Using AM05 as implemented in Quantum ESPRESSO 7.5, we computed the band gaps of 9 crystals that contain thallium. The table below summarizes these values. The calculations start from structures that had already been relaxed with PBEsol. Unlike the other columns, the mean atomic mass comes from the formula rather than from the calculations.

<table>
<tr><th>crystal</th><th>mean atomic mass (u)</th><th>band gap (eV)</th></tr>
<tr><td>TlAuS2 (P6_3/mmc)</td><td>116.4</td><td>0.0</td></tr>
<tr><td>Tl2GeSnCl6 (P4/mmm)</td><td>81.3</td><td>0.0</td></tr>
<tr><td>InTlS2 (P6_3/mmc)</td><td>95.8</td><td>0.2</td></tr>
<tr><td>GaTlTeSe (Fmmm)</td><td>120.2</td><td>0.3</td></tr>
<tr><td>TlBiS2 (P6_3/mmc)</td><td>119.4</td><td>0.4</td></tr>
<tr><td>GaTlTeSe (P4/mbm)</td><td>120.2</td><td>0.4</td></tr>
<tr><td>ScTlS2 (P6_3/mmc)</td><td>78.4</td><td>0.8</td></tr>
<tr><td>TlAgI2 (I4/mcm)</td><td>141.5</td><td>1.3</td></tr>
<tr><td>Cs2GaTlCl6 (Fm-3m)</td><td>75.3</td><td>2.1</td></tr>
</table>

Sorting the crystals by band gap brings no visible order to their mean atomic mass.